Table of surface energy, minimum direct gap and mean nearest-neighbour distance for films with (110) faces

This table holds calculated surface energy, minimum direct gap and mean nearest-neighbour distance for 9 films with (110) faces. The calculations used HSE06 and were run in VASP 6.6.1.

```json
[
  {"crystal": "SiN2(110)", "crystal structure": "Pa-3", "film": "7.9 Å", "surface energy (J/m²)": 4.8, "minimum direct gap (eV)": 2.0, "mean nearest-neighbour distance (Å)": 1.582},
  {"crystal": "TaNO(110)", "crystal structure": "P2_1/c", "film": "7.0 Å", "surface energy (J/m²)": 1.8, "minimum direct gap (eV)": 3.1, "mean nearest-neighbour distance (Å)": 1.964},
  {"crystal": "Mg3BN3(110)", "crystal structure": "P4/mmm", "film": "10.9 Å", "surface energy (J/m²)": 0.8, "minimum direct gap (eV)": 1.9, "mean nearest-neighbour distance (Å)": 1.742},
  {"crystal": "AlInP2(110)", "crystal structure": "I-42d", "film": "4.0 Å", "surface energy (J/m²)": 0.7, "minimum direct gap (eV)": 2.9, "mean nearest-neighbour distance (Å)": 2.343},
  {"crystal": "SnS2(110)", "crystal structure": "I-42d", "film": "8.1 Å", "surface energy (J/m²)": 0.6, "minimum direct gap (eV)": 2.8, "mean nearest-neighbour distance (Å)": 2.330},
  {"crystal": "MgZnSe2(110)", "crystal structure": "I-42d", "film": "6.2 Å", "surface energy (J/m²)": 0.4, "minimum direct gap (eV)": 3.3, "mean nearest-neighbour distance (Å)": 2.436},
  {"crystal": "CdZnS2(110)", "crystal structure": "I-42d", "film": "7.9 Å", "surface energy (J/m²)": 0.4, "minimum direct gap (eV)": 3.1, "mean nearest-neighbour distance (Å)": 2.345},
  {"crystal": "Pb3TeSe2(110)", "crystal structure": "P2/m", "film": "3.8 Å", "surface energy (J/m²)": 0.4, "minimum direct gap (eV)": 0.8, "mean nearest-neighbour distance (Å)": 2.821},
  {"crystal": "TlCl(110)", "crystal structure": "rock salt", "film": "11.2 Å", "surface energy (J/m²)": 0.2, "minimum direct gap (eV)": 3.0, "mean nearest-neighbour distance (Å)": 3.124}
]
```

The surface energy is highest for SiN2(110) (4.8 J/m²) and lowest for TlCl(110) (0.2 J/m²). Where the mean nearest-neighbour distance is larger, the surface energy is mostly lower. Against this trend, TaNO(110) has a surface energy of 1.8 J/m², which is higher than the 0.8 J/m² of Mg3BN3(110), although its mean nearest-neighbour distance of 1.964 Å is larger than the 1.742 Å of Mg3BN3(110). The 3 crystals that contain nitrogen have a mean surface energy of 2.5 J/m², the others a mean of 0.5 J/m².